Crystals that contain silver: calculated formation energy, Fermi velocity and density

Here we give the formation energy, Fermi velocity and density for 6 crystals that contain silver. These are calculated values, obtained with mBEEF in VASP.

| crystal | formation energy (eV/atom) | mean Fermi velocity (×10⁵ m/s) | density (g/cm³) |
|---|---|---|---|
| InAgSe2 (R-3m) | -0.3253 | 3.22 | 6.9 |
| AgAuO2 (R-3m) | 0.0245 | 3.31 | 9.1 |
| CuAg (Pmmn) | 0.1266 | 10.28 | 9.8 |
| AgPd (Pmmn) | -0.0291 | 4.54 | 11.1 |
| AgAu (Pmmn) | -0.0549 | 11.92 | 14.7 |
| AgPt (Pmmn) | 0.0017 | 8.72 | 15.9 |

The Fermi velocity ranges from 3.22 ×10⁵ m/s for InAgSe2 to 11.92 ×10⁵ m/s for AgAu. There is a general trend for the Fermi velocity and the density to rise together, although it does not hold for every crystal. The rule does not hold for every pair. Although CuAg has the higher Fermi velocity (10.28 ×10⁵ m/s, compared with 4.54 ×10⁵ m/s for AgPd), its density of 9.8 g/cm³ is lower than the 11.1 g/cm³ of AgPd.